I ran PBE calculations in GPAW 26.7.0 for 11 crystals of space group P-4m2 that contain cobalt and collected their net spin moments per atom in the table below. I did not relax the structures in this step. They had been relaxed with PBEsol beforehand. The mean atomic mass in the table is not a calculated result. It follows directly from the chemical formula.

```json
[
  {"crystal": "TiTa3Co8", "net moment per atom (μB)": 0.2, "mean atomic mass (u)": 89},
  {"crystal": "TiCo8Mo3", "net moment per atom (μB)": 0.3, "mean atomic mass (u)": 67},
  {"crystal": "FeCo3Cu3W", "net moment per atom (μB)": 0.5, "mean atomic mass (u)": 76},
  {"crystal": "Al2Co2CuRh", "net moment per atom (μB)": 0.6, "mean atomic mass (u)": 56},
  {"crystal": "Al2Co2CuIr", "net moment per atom (μB)": 0.6, "mean atomic mass (u)": 71},
  {"crystal": "FeCo3Cu3Mo", "net moment per atom (μB)": 0.6, "mean atomic mass (u)": 65},
  {"crystal": "Co3Cu3Pt2", "net moment per atom (μB)": 0.8, "mean atomic mass (u)": 95},
  {"crystal": "Fe2Co2Ni7Cu", "net moment per atom (μB)": 1.0, "mean atomic mass (u)": 59},
  {"crystal": "Mn3Ga2Co3", "net moment per atom (μB)": 1.3, "mean atomic mass (u)": 60},
  {"crystal": "Fe2Co3Pt3", "net moment per atom (μB)": 1.5, "mean atomic mass (u)": 109},
  {"crystal": "Mn3Co3Sn2", "net moment per atom (μB)": 1.5, "mean atomic mass (u)": 72}
]
```

Knowing the mean atomic mass of a crystal in this set tells me little about its net spin moment per atom. I compared Al2Co2CuIr and Mn3Co3Sn2: the mean atomic mass is 71 u for Al2Co2CuIr and 72 u for Mn3Co3Sn2, nearly equal, while the net spin moment per atom is 0.6 μB for Al2Co2CuIr and 1.5 μB for Mn3Co3Sn2.